For 9 crystals with the wurtzite structure, the following table gives the lattice parameter a, Young's modulus and Poisson's ratio. All values were calculated with PET-OMAD-S+D3(BJ), using UPET.

```
crystal  a (Å)  Young's modulus (GPa)  Poisson's ratio
InAs      4.25                   62.9            0.321
AlSb      4.29                   70.7            0.284
CdS       4.08                   41.8            0.392
AlP       3.83                  104.8            0.297
AlN       3.10                  298.1            0.254
InP       4.11                   79.2            0.310
CdTe      4.52                   34.1            0.372
ZnO       3.21                  100.5            0.387
InSb      4.54                   47.4            0.312
```

- The Young's modulus ranges from 34.1 GPa for CdTe to 298.1 GPa for AlN.
- On the whole, the lattice parameter a is smaller where the Young's modulus is higher, though the tendency is not without exceptions.
- Compare AlSb with CdS. The Young's modulus of AlSb is 70.7 GPa, that of CdS 41.8 GPa, and yet the lattice parameter a of AlSb (4.29 Å) is larger than that of CdS (4.08 Å).
- Dividing the table into the 3 crystals that contain aluminium and those that do not gives mean Young's modulus values of 157.9 GPa and 61.0 GPa respectively.